### Crystals that contain indium: densities of states near the Fermi level

To get a feel for how such data can be read, we start from a table of 7 crystals that contain indium. Their densities of states near the Fermi level were calculated with r2SCAN+D4 in VASP 6.6.1. The structures used here were not relaxed with the same method but had been relaxed beforehand with PBE+D3(BJ). We should keep in mind that the mean atomic mass is fixed by the formula and is therefore not a calculated result.

| crystal | structure | DOS within 0.2 eV of the Fermi level (states/eV per atom) | mean atomic mass (u) |
|---|---|---|---|
| In3Au | P6_3/mmc | 0.373 | 135.36 |
| In2Te3 | P-3m1 | 0.367 | 122.49 |
| InBiNF | P3m1 | 0.165 | 89.20 |
| InHgO2 | P4mm | 0.337 | 86.85 |
| InAuO2 | P4mm | 0.538 | 85.95 |
| GaIn2S4 | P3m1 | 0.421 | 61.09 |
| AlInO2 | P4/mmm | 0.194 | 43.45 |

The mean atomic mass and the density of states near the Fermi level do not seem to follow each other in any clear way for the crystals listed.